We report the change in volume per atom and density of states near the Fermi level of 12 point defects in crystals that contain molybdenum. Every value results from a calculation with PBEsol in the unnamed code.

\begin{tabular}{lrrrr}
\hline
crystal & crystal structure & defect & change in volume (\%) & DOS within 0.4 eV of the Fermi level (states/eV per atom) \\
\hline
CoRu6Mo3 & P3m1 & 11.1\% Cr & -0.9 & 1.0 \\
Mo5Si3 & I4/mcm & C-doped, cell of 32 atoms & -1.7 & 0.7 \\
ZrMo2 & I4\_1/amd & Ti-doped, −0.8\% biaxial strain in the (001) plane, cell of 24 atoms & -0.7 & 0.6 \\
TiAl4Mo & Amm2 & Ga-doped, cell of 36 atoms & -0.1 & 0.6 \\
Ir3Mo & P6\_3/mmc & 25\% Nb & 0.7 & 0.6 \\
MoN & Amm2 & Nb-doped, −3\% biaxial strain in the (10-10) plane, cell of 32 atoms & 0.3 & 0.5 \\
Ga2Mo2C & P6\_3/mmc & Si-doped, cell of 40 atoms & -0.2 & 0.4 \\
BaMoO3 & cubic perovskite & Cs-doped, cell of 40 atoms & 0.1 & 0.4 \\
Ta2WMoP4 & Amm2 & Te-doped, cell of 24 atoms & 3.0 & 0.3 \\
W3MoSi4Ge4 & I4mm & 25\% In & 5.2 & 0.3 \\
Zr3WMo2N6 & R3 & 16.7\% Hf & -0.2 & 0.3 \\
MoB4 & Immm & Zn-doped, cell of 25 atoms & 3.7 & 0.1 \\
\hline
\end{tabular}

W3MoSi4Ge4 with 25% In has the largest change in volume per atom in the table (5.2 %), and C-doped Mo5Si3 has the smallest change in volume per atom (-1.7 %). The change in volume per atom and the density of states near the Fermi level run in opposite directions: where the change in volume per atom is larger, the density of states near the Fermi level is usually lower.

One exception is Ir3Mo with 25% Nb: its change in volume per atom is larger than that of Zr3WMo2N6 with 16.7% Hf (0.7 % against -0.2 %), yet its density of states near the Fermi level is higher (0.6 states/eV per atom against 0.3 states/eV per atom). For the 3 entries that contain tungsten, the average change in volume per atom comes to 2.7 %, while the remaining entries average 0.1 %.